## Young's modulus and volume per atom of crystals that contain nitrogen

The table lists Young's modulus and volume per atom for 7 crystals that contain nitrogen. All values were calculated with PET-OMat-S+D3(BJ) in UPET.

| crystal | structure | Young's modulus (GPa) | volume per atom (Å³) |
|---|---|---|---|
| Sc2AlN3 | R3 | 163.4 | 12.3 |
| ScIn5N6 | P31m | 141.3 | 15.5 |
| YSc4Al2N7 | R3m | 338.2 | 10.8 |
| MgZn2Si3N6 | Cm | 228.1 | 10.6 |
| ScAlInN3 | P2_1 | 165.1 | 13.2 |
| ScInN2 | C2 | 277.2 | 12.0 |
| Ge2SiN4 | P2_1/m | 228.2 | 11.8 |

Volume per atom and Young's modulus tend to move in opposite directions. Where the volume per atom is larger, the Young's modulus is mostly lower. Compare ScInN2 with MgZn2Si3N6. ScInN2 has the larger volume per atom (12.0 Å³ against 10.6 Å³), but its Young's modulus is higher (277.2 GPa against 228.1 GPa). The highest Young's modulus is that of YSc4Al2N7, at 338.2 GPa. The lowest Young's modulus is that of ScIn5N6, at 141.3 GPa.